### Minimum direct gap and effective electron mass of crystals of four elements

Using SIESTA with PBE, we computed the minimum direct gap and effective electron mass of 15 crystals of four elements, and the table reports the results.

<table>
<tr><th>crystal</th><th>minimum direct gap (eV)</th><th>electron mass (mₑ)</th></tr>
<tr><td>ZnCd2Se2S (I-4m2)</td><td>0.882</td><td>0.088</td></tr>
<tr><td>AlGa5In2N8 (Cm)</td><td>1.028</td><td>0.124</td></tr>
<tr><td>BeBi3PS4 (P-43m)</td><td>0.709</td><td>0.132</td></tr>
<tr><td>Mg2ZnCdO4 (P3m1)</td><td>0.947</td><td>0.230</td></tr>
<tr><td>Si2SnCO8 (Cmmm)</td><td>1.482</td><td>0.292</td></tr>
<tr><td>Sr2ZrSnO6 (P4mm)</td><td>2.614</td><td>0.307</td></tr>
<tr><td>SrAl2SnO6 (P-3m1)</td><td>1.058</td><td>0.364</td></tr>
<tr><td>LuYAl2O6 (P4/mmm)</td><td>3.612</td><td>0.461</td></tr>
<tr><td>ZrSn2Pb3O9 (Cmm2)</td><td>2.369</td><td>0.481</td></tr>
<tr><td>Ba2TiSnO6 (P4mm)</td><td>2.683</td><td>0.496</td></tr>
<tr><td>La2ScGaO6 (Fm-3m)</td><td>3.137</td><td>0.711</td></tr>
<tr><td>BaCaZr2O6 (Amm2)</td><td>3.688</td><td>0.774</td></tr>
<tr><td>Li16Nb2N8O (R-3)</td><td>3.545</td><td>1.054</td></tr>
<tr><td>BaZnFeH6 (F-43m)</td><td>1.404</td><td>1.303</td></tr>
<tr><td>Sc2ZrSiO7 (Cmc2_1)</td><td>2.252</td><td>3.500</td></tr>
</table>

Crystals with a larger effective electron mass tend to have a larger minimum direct gap as well, although the trend is not strict. Compared with LuYAl2O6, BaZnFeH6 has a larger effective electron mass (1.303 mₑ versus 0.461 mₑ) but a minimum direct gap that is smaller (1.404 eV versus 3.612 eV), contrary to the general tendency.